Calculated Fermi velocity and density of states near the Fermi level, crystals of two elements

We calculate Fermi velocity and density of states near the Fermi level for 17 crystals of two elements with r2SCAN, running GPAW, and list the results below. The structures come from an earlier relaxation with PBEsol, a different method from the one used here. Unlike the other columns, the mean atomic mass is read off the formula rather than computed.

| crystal | structure | mean Fermi velocity (×10⁵ m/s) | DOS within 0.2 eV of the Fermi level (states/eV per atom) | mean atomic mass (u) |
|---|---|---|---|---|
| LiGe | Immm | 6.96 | 0.164 | 40 |
| SnH2 | I4/mmm | 10.76 | 0.214 | 40 |
| CuAu | Pmmn | 11.15 | 0.254 | 130 |
| NbIr3 | Cu3Au type | 6.65 | 0.341 | 167 |
| Mg3Bi | Cu3Au type | 10.85 | 0.348 | 70 |
| GaSb | I-4m2 | 12.92 | 0.354 | 96 |
| TaRh3 | Cu3Au type | 5.67 | 0.483 | 122 |
| AgMo3 | Cu3Au type | 6.96 | 0.542 | 99 |
| TaAl | P-3m1 | 4.52 | 0.558 | 104 |
| Nb2B | CdI2 type | 4.21 | 0.608 | 66 |
| NaSi | rock salt | 6.77 | 0.701 | 26 |
| NiO | zinc blende | 2.06 | 0.722 | 37 |
| ZrHf | WC type | 3.87 | 0.743 | 135 |
| NiSb | zinc blende | 7.33 | 0.776 | 90 |
| TiRh3 | Cu3Au type | 4.43 | 0.809 | 89 |
| RhRu | R-3m | 6.59 | 0.963 | 102 |
| Sc3Pb | I4/mmm | 2.00 | 1.202 | 86 |

For the Fermi velocity, GaSb leads the table with 12.92 ×10⁵ m/s, and Sc3Pb comes last with 2.00 ×10⁵ m/s. The density of states near the Fermi level and the Fermi velocity tend to move in opposite directions: a higher density of states near the Fermi level usually comes with a lower Fermi velocity. Not every pair follows the pattern. For NiSb and TaRh3, the densities of states near the Fermi level are 0.776 states/eV per atom and 0.483 states/eV per atom, so NiSb has the higher density of states near the Fermi level, yet the Fermi velocities are 7.33 ×10⁵ m/s and 5.67 ×10⁵ m/s, and the Fermi velocity of NiSb is the higher one.